The table lists the gap between filled and empty levels and maximum shift of a host atom of 13 sulfur vacancies, calculated with rVV10 in the unnamed plane-wave code.

```
crystal,crystal structure,defect,gap between filled and empty levels (eV),max. shift of a host atom (Å)
PdSeS,P2_1/c,"S vacancy, cell of 23 atoms",0.00,0.4
CoC2S2N2,C2/m,"S vacancy, cell of 27 atoms",0.00,0.2
SiSnS4,P-4m2,"S vacancy (next to 2 Sn), cell of 23 atoms",0.00,0.2
Mo2Te3S,P3m1,"S vacancy, cell of 23 atoms",0.00,0.1
WMoSe3S,P3m1,"S vacancy, cell of 23 atoms",0.06,0.1
WMoS4,P-3m1,"S vacancy (site 3 of 4), cell of 35 atoms",0.15,0.1
MoSeS,Pnma,"S vacancy, cell of 23 atoms",0.23,0.1
AlGa7Se5S3,P3m1,"S vacancy (site 2 of 3), cell of 47 atoms",0.30,0.2
WMo3S8,Imm2,"S vacancy (site 4 of 4), cell of 23 atoms",0.37,0.0
Ge4TeSeS2,Pm,"S vacancy (site 1 of 2), cell of 31 atoms",0.38,0.4
WMoSe2S2,Pm,"S vacancy (site 2 of 4), cell of 23 atoms",0.43,0.1
W2MoS6,Cm,"S vacancy (site 5 of 6), cell of 35 atoms",0.48,0.1
SnPS3,Pc,"S vacancy (site 3 of 6), cell of 39 atoms",1.72,0.2
```

Within this set, knowing the maximum shift of a host atom of a crystal says little about its gap between filled and empty levels.